Below are the volume per atom and density for 11 crystals that contain gold. All values come from LDA calculations that I ran in Quantum ESPRESSO.

```json
[
  {"crystal": "NiAu", "structure": "CsCl type", "volume per atom (Å³)": 13.2, "density (g/cm³)": 16.048},
  {"crystal": "AuMo", "structure": "CsCl type", "volume per atom (Å³)": 15.9, "density (g/cm³)": 15.252},
  {"crystal": "Mn3AuIrMo3", "structure": "Pm", "volume per atom (Å³)": 13.2, "density (g/cm³)": 13.196},
  {"crystal": "LiAu", "structure": "CsCl type", "volume per atom (Å³)": 13.6, "density (g/cm³)": 12.435},
  {"crystal": "LiAu", "structure": "NiAs type", "volume per atom (Å³)": 17.0, "density (g/cm³)": 9.980},
  {"crystal": "Zr3Au", "structure": "Pm-3n", "volume per atom (Å³)": 19.7, "density (g/cm³)": 9.917},
  {"crystal": "Ti3Au", "structure": "Pm-3n", "volume per atom (Å³)": 15.5, "density (g/cm³)": 9.110},
  {"crystal": "Li2InAu", "structure": "F-43m", "volume per atom (Å³)": 15.9, "density (g/cm³)": 8.498},
  {"crystal": "Sc3AuN", "structure": "Pm-3m", "volume per atom (Å³)": 15.9, "density (g/cm³)": 7.204},
  {"crystal": "BaAl2AuGe", "structure": "I4mm", "volume per atom (Å³)": 21.3, "density (g/cm³)": 7.199},
  {"crystal": "InCd2AuSe4", "structure": "I-42m", "volume per atom (Å³)": 26.7, "density (g/cm³)": 6.639}
]
```

No crystal in the table exceeds NiAu in density (16.048 g/cm³), and none falls below InCd2AuSe4 (6.639 g/cm³). The data show an inverse link between density and volume per atom, although some crystals may not follow it. Not every crystal fits. Compared with Sc3AuN, Zr3Au has a higher density (9.917 g/cm³ versus 7.204 g/cm³) but a larger volume per atom (19.7 Å³ versus 15.9 Å³). Zr3Au is the denser of the two even with the larger volume per atom. The reason is the mean atomic mass, which is 118 u for Zr3Au and 69 u for Sc3AuN. AuMo and LiAu (CsCl type) are a second exception: AuMo has the higher density (15.252 g/cm³ against 12.435 g/cm³), yet its volume per atom of 15.9 Å³ is larger than the 13.6 Å³ of LiAu (CsCl type). I attribute the higher density of AuMo to mean atomic mass alone. At 146 u against 102 u for LiAu (CsCl type), the heavier atoms more than offset the larger volume per atom. LDA usually gives volumes slightly smaller than measured, and so densities slightly too high.